### Films that contain copper and their mean nearest-neighbour distance and surface energy

Calculations with PET-OMAD-S in UPET provide the mean nearest-neighbour distance and surface energy of 7 films that contain copper, which are given in the table below.

```
crystal          crystal structure   film  mean nearest-neighbour distance (Å)  surface energy (J/m²)
CuSnP2(110)                  I-42d  3.9 Å                                 2.28                   0.76
InCuSeS(11-20)                P3m1  4.0 Å                                 2.32                   0.30
BaGaCuP2(100)                I-4m2  7.9 Å                                 2.49                   0.67
Cu2Pt(010)                  P2_1/m  6.8 Å                                 2.50                   2.05
Cu3Sn(100)                    Pmmn  8.5 Å                                 2.59                   1.03
Cu2AuPdSn2(100)               I4mm  8.0 Å                                 2.61                   1.04
Zr3Cu2Rh(100)                 Cmmm  6.8 Å                                 2.68                   1.58
```

In general, a higher surface energy goes together with a larger mean nearest-neighbour distance. An exception is Cu2Pt(010). Its surface energy of 2.05 J/m² exceeds the 1.04 J/m² of Cu2AuPdSn2(100), but its mean nearest-neighbour distance, 2.50 Å, is smaller than that of Cu2AuPdSn2(100), 2.61 Å. The mean nearest-neighbour distance is largest for Zr3Cu2Rh(100), at 2.68 Å, and smallest for CuSnP2(110), at 2.28 Å.